### Comparing Young's modulus, longitudinal speed of sound and lattice parameter a among crystals of space group Pm-3m that contain oxygen

In this example we consider 13 crystals of space group Pm-3m that contain oxygen. For each of them the Young's modulus, longitudinal speed of sound and lattice parameter a were calculated at the r2SCAN level using the unnamed code, and the results are collected in the following table.

| crystal | Young's modulus (GPa) | longitudinal speed of sound (km/s) | a (Å) |
|---|---|---|---|
| Cd4S3O | 106 | 4.808 | 5.30 |
| Cd4SO3 | 128 | 5.016 | 4.92 |
| ZnCd3O4 | 151 | 5.430 | 4.62 |
| Zn3CdO4 | 177 | 6.067 | 4.41 |
| TaO | 443 | 6.294 | 4.21 |
| Ca3TaO4 | 219 | 6.657 | 4.65 |
| Ce3ZrO8 | 221 | 6.770 | 5.35 |
| MgZn3O4 | 229 | 7.042 | 4.25 |
| CeZr3O8 | 269 | 7.611 | 5.18 |
| Ca3VO4 | 218 | 8.061 | 4.67 |
| NbO | 396 | 8.081 | 4.22 |
| V4N3O | 330 | 8.816 | 4.11 |
| VO | 420 | 9.452 | 3.89 |

The longitudinal speed of sound ranges from 4.808 km/s for Cd4S3O to 9.452 km/s for VO. There is a general tendency for the longitudinal speed of sound to be higher where the Young's modulus is higher. Not every crystal fits this picture. For TaO the Young's modulus is 443 GPa, which is higher than the 218 GPa of Ca3VO4, but for Ca3VO4 the longitudinal speed of sound is 8.061 km/s, and that of TaO, 6.294 km/s, is lower. Of the crystals in the table, 3 contain vanadium. Their mean longitudinal speed of sound is 8.776 km/s, whereas the remaining crystals have a mean of 6.378 km/s. The series VO 9.452 km/s, NbO 8.081 km/s, TaO 6.294 km/s is instructive. Only one element changes, moving down a group of the periodic table, and the longitudinal speed of sound falls at every step.